# Summary of computed elastic constant C12 and density for crystals that contain arsenic

For 15 crystals that contain arsenic, the elastic constant C12 and density were calculated with PBE+D3 using SIESTA. The results are given in the table below.

| crystal | structure | C12 (GPa) | density (g/cm³) |
|---|---|---|---|
| Li4AsH | I4_1/a | 26.0 | 1.988 |
| Ca2AsCl | P3m1 | 21.4 | 2.657 |
| Al2AsP | R3m | 47.1 | 3.002 |
| Al5As3P2 | R3m | 47.2 | 3.140 |
| AlAs | zinc blende | 51.9 | 3.601 |
| AlGaSbAs | P3m1 | 39.0 | 4.581 |
| AlInAs2 | P-4m2 | 26.6 | 4.625 |
| In5AsP4 | I-4 | 40.5 | 4.785 |
| GaAs | zinc blende | 48.0 | 5.043 |
| ZnGeAs2 | I-42d | 53.1 | 5.173 |
| Ga3SbAs2 | I-4m2 | 21.1 | 5.189 |
| In4As3P | P-43m | 44.6 | 5.221 |
| InAs | zinc blende | 39.5 | 5.350 |
| ZnSnAs2 | I-42d | 47.0 | 5.391 |
| In4SbAs3 | P-43m | 39.1 | 5.427 |

The highest elastic constant C12 in the set belonged to ZnGeAs2, at 53.1 GPa, while Ga3SbAs2 had the lowest elastic constant C12, at 21.1 GPa. A comparison of the density with the elastic constant C12 revealed no systematic connection for these crystals. The series AlAs 51.9 GPa, GaAs 48.0 GPa, InAs 39.5 GPa differed only in one element, taken from successive rows of the same group, and the elastic constant C12 declined monotonically.